The table lists electron affinity, ionisation energy and band gap for 15 films that contain gallium, calculated with WC in GPAW 26.7.0. Before these calculations, all structures had been relaxed with PBE.

| crystal | crystal structure | film | electron affinity (eV) | ionisation energy (eV) | band gap (eV) |
|---|---|---|---|---|---|
| GaInBiAs(11-20) | R3m | 8.9 Å | 4.00 | 4.49 | 0.492 |
| Ga2SbAs(11-20) | R3m | 10.6 Å | 4.16 | 4.62 | 0.455 |
| GaInSbAs(11-20) | R3m | 4.4 Å | 3.64 | 4.97 | 1.328 |
| Ga4InAs5(100) | Imm2 | 6.2 Å | 4.66 | 5.05 | 0.391 |
| GaAs(110) | zinc blende | 4.1 Å | 3.62 | 5.18 | 1.556 |
| Ga3SbAsP(11-20) | P3m1 | 4.1 Å | 3.85 | 5.26 | 1.406 |
| GaInAsN(11-20) | R3m | 3.8 Å | 3.54 | 5.32 | 1.780 |
| Ga3In2P5(100) | Imm2 | 6.0 Å | 4.70 | 5.37 | 0.670 |
| GaAlN2(11-20) | R3m | 4.7 Å | 4.07 | 5.39 | 1.320 |
| GaP(110) | zinc blende | 5.8 Å | 4.95 | 5.43 | 0.485 |
| Ga5AsP4(010) | Cm | 3.9 Å | 3.75 | 5.57 | 1.827 |
| AlGaInP3(11-20) | P3m1 | 4.0 Å | 3.74 | 5.75 | 2.011 |
| GaN(110) | – | 8 Å, Ga at the surface | 4.36 | 5.80 | 1.444 |
| Ga3AlN4(11-20) | P3m1 | 6.4 Å | 3.98 | 5.94 | 1.964 |
| AlGaO3(100) | C2/m | 5.9 Å | 4.16 | 7.03 | 2.872 |

As a tendency, ionisation energy is higher in crystals whose band gap is larger. GaAs(110) and GaP(110) depart from this. The band gap of GaAs(110) is larger (1.556 eV against 0.485 eV), but its ionisation energy is lower (5.18 eV against 5.43 eV).